Density and mean nearest-neighbour distance for a set of crystals with the zinc-blende structure

SevenNet-0+D3(BJ) calculations in SevenNet gave the density and mean nearest-neighbour distance listed here for 10 crystals with the zinc-blende structure. No calculation is needed for the mean atomic mass: the formula gives it.

| crystal | density (g/cm³) | mean nearest-neighbour distance (Å) | mean atomic mass (u) |
|---|---|---|---|
| SiC | 3.243 | 1.88 | 20.0 |
| GaN | 6.035 | 1.96 | 41.9 |
| ZnS | 4.146 | 2.33 | 48.7 |
| AlAs | 3.720 | 2.45 | 51.0 |
| CdO | 6.403 | 2.21 | 64.2 |
| CdSe | 5.520 | 2.65 | 95.7 |
| GaSb | 5.526 | 2.65 | 95.7 |
| ZnTe | 5.679 | 2.64 | 96.5 |
| HgS | 7.423 | 2.57 | 116.3 |
| AuI | 8.178 | 2.77 | 161.9 |

In most pairs of crystals, the one with the higher mean atomic mass also has the larger mean nearest-neighbour distance. HgS goes against this: its mean atomic mass is higher than that of CdSe (116.3 u against 95.7 u), yet its mean nearest-neighbour distance is smaller (2.57 Å against 2.65 Å).